For 13 lithium interstitials I calculated the defect formation energy and maximum shift of a host atom with PET-OMat-S+D3(BJ), using UPET 0.3.1. The results are in the table below.

```
crystal	crystal structure	defect	defect formation energy (eV)	max. shift of a host atom (Å)
C	diamond	Li interstitial, cell of 33 atoms	4.022	0.085
Gd2O3	Ia-3	Li interstitial, cell of 41 atoms	-0.375	0.191
AlAs	wurtzite	Li interstitial, cell of 49 atoms	-0.375	0.116
BaTiSi3O9	P-6c2	Li interstitial, cell of 29 atoms	-0.516	0.229
GaCuTe2	I-42d	Li interstitial, cell of 33 atoms	-0.621	0.159
Te	P3_121	Li interstitial, cell of 28 atoms	-0.741	0.196
Se	P3_121	Li interstitial, +3% biaxial strain in the (0001) plane, cell of 28 atoms	-1.240	0.259
WMoS4	P-6m2	Li interstitial, cell of 25 atoms	-1.335	0.064
In2CdTe4	I-4	Li interstitial, cell of 36 atoms	-1.345	0.262
NaAgO	I4/mmm	Li interstitial, cell of 37 atoms	-1.452	3.099
Bi2TeSe2	R-3m	Li interstitial, cell of 36 atoms	-1.452	0.334
Zr2Hf2SnS10	P-3m1	Li interstitial, cell of 46 atoms	-1.864	0.262
BSbO4	I-4	Li interstitial, cell of 25 atoms	-2.738	0.723
```

Crystals with a larger maximum shift of a host atom mostly have a lower defect formation energy, though not in every case. The Li interstitial in Gd2O3 does not fit the trend. Compared with the Li interstitial in WMoS4, its maximum shift of a host atom is larger (0.191 Å against 0.064 Å), while its defect formation energy is higher (−0.375 eV against −1.335 eV). Of all entries, the Li interstitial in C has the highest defect formation energy, at 4.022 eV, and the Li interstitial in BSbO4 has the lowest, at −2.738 eV. Defect energies are for neutral defects, with atoms exchanged with the pure elements.